### Density of states near the Fermi level, formation energy, density and mean nearest-neighbour distance of crystals that contain phosphorus

The density of states near the Fermi level, formation energy, density and mean nearest-neighbour distance of 9 crystals that contain phosphorus were calculated with PBEsol in the unnamed plane-wave code and are listed below.

\begin{tabular}{lrrrr}
\hline
crystal & DOS within 0.2 eV of the Fermi level (states/eV per atom) & formation energy (eV/atom) & density (g/cm³) & mean nearest-neighbour distance (Å) \\
\hline
Mo3P2C (R32) & 0.5 & -0.4049 & 7.80 & 2.333 \\
TaVPC (P-6m2) & 0.6 & 0.0278 & 7.54 & 2.203 \\
Ni3P (P6\_322) & 0.4 & -0.1844 & 7.22 & 2.136 \\
LiPbP (P4\_2/mmc) & 0.2 & -0.1293 & 5.37 & 2.534 \\
CdSnAsP (R3m) & 0.1 & -0.0545 & 5.26 & 2.530 \\
Zn3P2 (Pn-3m) & 0.1 & 0.0063 & 4.84 & 2.432 \\
LiCd2P2 (I4/mmm) & 0.4 & -0.0214 & 4.79 & 2.666 \\
Ga2PCl (R-3m) & 0.3 & -0.3218 & 4.40 & 2.606 \\
AlP (rock salt) & 0.3 & -0.3725 & 3.02 & 2.517 \\
\hline
\end{tabular}

Crystals with a larger mean nearest-neighbour distance mostly have a lower density. Counterexample: Mo3P2C and Ni3P. Mean nearest-neighbour distance: 2.333 Å and 2.136 Å. Density: 7.80 g/cm³ and 7.22 g/cm³. So Mo3P2C has the larger mean nearest-neighbour distance and yet the higher density.